Listed below are 14 point defects in crystals that contain thorium with their density of states near the Fermi level and substitution energy. The values were calculated in the unnamed plane-wave code at the PBEsol level.

```
crystal	crystal structure	defect	DOS within 0.4 eV of the Fermi level (states/eV per atom)	substitution energy (eV)
ThAl8Pd4	I4/mmm	Ag-doped, cell of 26 atoms	0.33	1.6
ThReB4	Cmmm	Mn-doped, cell of 24 atoms	0.34	-0.1
Th3B2C3	P2/m	O-doped, cell of 32 atoms	0.35	-2.0
ThRhSi3	I4mm	Zn-doped, cell of 25 atoms	0.38	0.5
ThAl2Au2	P4/nmm	Ag-doped, cell of 30 atoms	0.42	1.2
ThSbTe	P4/nmm	La-doped, cell of 24 atoms	0.48	-1.0
ThNi2B2C	I4/mmm	Co-doped, cell of 30 atoms	0.50	0.0
ThRu2Ge2	I4/mmm	Sn-doped, cell of 25 atoms	0.50	1.1
ThCoSn	P-62m	Ga-doped, cell of 27 atoms	0.52	0.0
ThSb2	Cmme	Sn-doped, +1.5% biaxial strain in the (110) plane, cell of 24 atoms	0.52	1.1
Th3In5	Cmcm	Hg-doped, cell of 32 atoms	0.57	0.0
ThPt2	cubic Laves	Sr-doped, cell of 24 atoms	0.68	0.3
ThTc2Si2	I4/mmm	Sr-doped, +1.6% biaxial strain in the (001) plane, cell of 25 atoms	0.86	1.7
ThAu	Cmcm	Ba-doped, cell of 24 atoms	1.02	0.7
```

The substitution energies did not follow the densities of states near the Fermi level in any clear way. Of the crystals in the table, Ba-doped ThAu had the highest density of states near the Fermi level, at 1.02 states/eV per atom, and Ag-doped ThAl8Pd4 the lowest, at 0.33 states/eV per atom. The defects were neutral, and their energies were for atoms exchanged with the pure elements.